For 10 crystals of space group Fm-3m that contain bromine, the lattice parameter a and density were computed with PBEsol, using VASP. The results are given in the table. Keep in mind that the mean atomic mass is taken from the formula and is not an outcome of the calculations.

<table>
<tr><th>crystal</th><th>mean atomic mass (u)</th><th>a (Å)</th><th>density (g/cm³)</th></tr>
<tr><td>CsTlBr3</td><td>115</td><td>11.53</td><td>5.01</td></tr>
<tr><td>Cs2AgBiBr6</td><td>106</td><td>11.19</td><td>5.04</td></tr>
<tr><td>Cs2CdHgBr6</td><td>106</td><td>11.03</td><td>5.23</td></tr>
<tr><td>Cs3LuBr6</td><td>105</td><td>12.07</td><td>3.98</td></tr>
<tr><td>Cs3SbBr6</td><td>100</td><td>12.18</td><td>3.68</td></tr>
<tr><td>Cs2AgSbBr6</td><td>97</td><td>11.08</td><td>4.76</td></tr>
<tr><td>Cs2AgAsBr6</td><td>93</td><td>10.81</td><td>4.89</td></tr>
<tr><td>K2CuPbBr6</td><td>83</td><td>10.79</td><td>4.37</td></tr>
<tr><td>K2TaBr6</td><td>82</td><td>10.33</td><td>4.45</td></tr>
<tr><td>K2CrAgBr6</td><td>72</td><td>10.46</td><td>4.17</td></tr>
</table>

The lattice parameter a ranges from 10.33 Å for K2TaBr6 to 12.18 Å for Cs3SbBr6. The lattice parameter a and the mean atomic mass tend to go together in this table: a larger lattice parameter a usually comes with a higher mean atomic mass. The trend does not hold for Cs3SbBr6 and Cs2AgBiBr6. The lattice parameter a is 12.18 Å for Cs3SbBr6 and 11.19 Å for Cs2AgBiBr6, while the mean atomic mass is 100 u and 106 u respectively, so the mean atomic mass of Cs3SbBr6 is lower. The mean lattice parameter a is 10.53 Å for the 3 crystals that contain potassium and 11.41 Å for all others.